### Computed values: heat capacity at 300 K, elastic constant C13 and maximum zone-centre phonon frequency without LO shift of crystals that contain copper

In this example, UPET and PET-OMAD-S were used to calculate the heat capacity at 300 K, elastic constant C13 and maximum zone-centre phonon frequency without LO shift for 16 crystals that contain copper, and the results are collected in the table below.

```
crystal,structure,isobaric heat capacity at 300 K (J/(K·mol of atoms)),C13 (GPa),"max. phonon at Γ, no LO shift (cm⁻¹)"
Al2CuIr,P4/mmm,23.2,148.9,392.2
Al2CuAg,R3m,24.0,67.5,315.3
AlCuIr2,P4/mmm,23.4,192.3,317.2
Ti2CuRu,P4/mmm,23.8,126.9,315.3
YCuO2,P6_3/mmc,20.3,89.2,726.6
AlCuSe2,I-42d,23.1,60.1,353.7
GaCuTe2,I-42d,24.2,44.0,201.5
Cu2HgSiSe4,I-42m,23.5,57.8,401.3
SrCu2Se2,I4/mmm,25.9,44.7,179.7
GaCuS2,I-42d,22.6,70.0,351.1
NiCu2Hg,P4/mmm,24.7,123.7,222.2
InCuTe2,I-42d,24.3,41.4,181.6
CuBTe2,I-42d,21.9,60.6,541.0
ZnCu2GeS4,I-42m,22.7,69.1,362.6
CuRu,P4/mmm,24.0,173.5,247.8
Al3Cu,P4/mmm,23.6,61.1,283.2
```

The highest heat capacity at 300 K belongs to SrCu2Se2, at 25.9 J/(K·mol of atoms). At the other end sits YCuO2, whose heat capacity at 300 K of 20.3 J/(K·mol of atoms) is the lowest in the table. Next, compare maximum zone-centre phonon frequency without LO shift and heat capacity at 300 K. In this table, a higher maximum zone-centre phonon frequency without LO shift usually goes along with a lower heat capacity at 300 K. Exceptions do occur, such as Cu2HgSiSe4 compared with GaCuS2. With 401.3 cm⁻¹ against 351.1 cm⁻¹, Cu2HgSiSe4 has the higher maximum zone-centre phonon frequency without LO shift, but its heat capacity at 300 K (23.5 J/(K·mol of atoms)) is higher than that of GaCuS2 (22.6 J/(K·mol of atoms)).